## Films that contain hafnium: calculated ionisation energy and mean nearest-neighbour distance

The table below contains 8 films that contain hafnium, together with their ionisation energy and mean nearest-neighbour distance as calculated in CP2K 2026.2 with PBE.

```
crystal	crystal structure	film	ionisation energy (eV)	mean nearest-neighbour distance (Å)
BaHfS3(11-20)	P3m1	8.9 Å	4.2	2.5629
HfSnS4(110)	Imma	7.8 Å	6.3	2.4678
HfC(110)	zinc blende	14.3 Å	3.1	2.1375
HfSnO4(100)	Cmmm	13.4 Å	7.5	2.0358
ZrHfO4(010)	–	7 Å, O at the surface	5.8	2.0163
HfO2(010)	P2_1/c	5.2 Å	3.9	1.9571
HfTiO4(100)	I-4m2	7.8 Å	6.9	1.9085
HfSiO4(110)	F-43m	11.7 Å	5.4	1.6751
```

In this set of crystals, the mean nearest-neighbour distance does not follow the ionisation energy in any recognizable way. Among the crystals listed, 5 contain oxygen. Their mean ionisation energy is 5.9 eV, compared with 4.5 eV for the rest. Among these crystals, the ionisation energy of HfSnO4(100) is the highest, at 7.5 eV. That of HfC(110) is the lowest, at 3.1 eV.